This entry gives densities of states near the Fermi level for 7 crystals that contain germanium. The values come from vdW-DF-cx calculations in VASP. All structures had already been relaxed with r2SCAN. The calculations here used those structures. The mean atomic mass is not a calculated result. It follows directly from the formula.

```
crystal,mean atomic mass (u),DOS within 0.2 eV of the Fermi level (states/eV per atom)
Si7Ge (R3),33.7,0.10
ZnGeN2 (Ima2),41.5,0.10
WMoSi3Ge (Amm2),72.8,0.10
TiTaVGe3 (Imm2),82.9,0.83
Pd4SiGe3 (Pm),84.0,0.25
ZnRu2Ge (P4/mmm),85.0,1.04
SrPtGe3 (I4mm),100.1,0.33
```

Look at the 3 crystals that contain silicon. On average their density of states near the Fermi level is 0.15 states/eV per atom. For all the others it is 0.57 states/eV per atom. There is a trend here. As the density of states near the Fermi level goes up, the mean atomic mass tends to go up too. Expect some exceptions. The trend does not hold for every pair. Compare TiTaVGe3 with Pd4SiGe3. The density of states near the Fermi level of TiTaVGe3 is 0.83 states/eV per atom, that of Pd4SiGe3 is 0.25 states/eV per atom. But the mean atomic mass of TiTaVGe3 is lower, at 82.9 u against 84.0 u.